The table lists defect formation energy, outward shift of the neighbours and density of states near the Fermi level for 14 point defects in crystals that contain selenium, calculated at the PBE+D3(BJ) level with the unnamed code.

```
crystal      crystal structure                                                                 defect  defect formation energy (eV)  mean outward shift of neighbours (Å)  DOS within 0.4 eV of the Fermi level (states/eV per atom)
VSe2                 CdI2 type  V vacancy, +1.5% biaxial strain in the (0001) plane, cell of 23 atoms                         3.429                                  −0.1                                                      0.651
HfTaTeSe3                   Pm                             Se vacancy (site 4 of 6), cell of 23 atoms                         3.663                                  −0.1                                                      0.499
Pt2SnSe6                   R-3                                    Se-on-Sn antisite, cell of 36 atoms                         1.724                                   0.0                                                      0.215
TaW2SnSe3S5               P3m1                             Se vacancy (next to 3 W), cell of 47 atoms                         3.311                                   0.0                                                      0.330
Pt2TeSe2S                 P3m1                       S-on-Se antisite (site 1 of 2), cell of 24 atoms                         0.000                                   0.0                                                      0.300
TaMo3Se2S6                  Pm                              S vacancy (site 5 of 6), cell of 23 atoms                         3.594                                   0.0                                                      0.349
VWSe2S2                   P3m1                                            W vacancy, cell of 23 atoms                         5.302                                   0.0                                                      0.558
Ta2PdSe3S3                  Cm                              S vacancy (site 3 of 3), cell of 26 atoms                         2.639                                   0.0                                                      0.204
NbWTe2Se2                 P3m1                                           Nb vacancy, cell of 23 atoms                         2.990                                   0.0                                                      0.295
Pt5Se8S2                 P-3m1                                     Se-on-S antisite, cell of 45 atoms                         0.079                                   0.0                                                      0.253
PtSeS                     P3m1                             Pt vacancy (site 3 of 4), cell of 35 atoms                         2.768                                   0.1                                                      0.302
AuSe                      C2/m                      Se-on-Au antisite (4-fold site), cell of 36 atoms                         0.451                                   0.1                                                      0.227
Zr3TiSe7S                 P3m1                             Se vacancy (site 1 of 7), cell of 35 atoms                         3.088                                   0.3                                                      0.316
ZrTeSe                    P3m1                                           Te vacancy, cell of 26 atoms                         2.577                                   0.3                                                      0.378
```

Density of states near the Fermi level and defect formation energy tend to increase together across the table. The trend does not hold for the S-on-Se antisite in Pt2TeSe2S and the S vacancy in Ta2PdSe3S3: with a higher density of states near the Fermi level (0.300 states/eV per atom against 0.204 states/eV per atom), the S-on-Se antisite in Pt2TeSe2S has a lower defect formation energy (0.000 eV against 2.639 eV). A mean defect formation energy of 1.143 eV holds for the 4 crystals that contain platinum, compared with 3.104 eV for the others. Among these crystals, the W vacancy in VWSe2S2 shows the highest defect formation energy and the S-on-Se antisite in Pt2TeSe2S the lowest, with 5.302 eV and 0.000 eV.

Only neutral defects are considered, with atoms exchanged with the pure elements.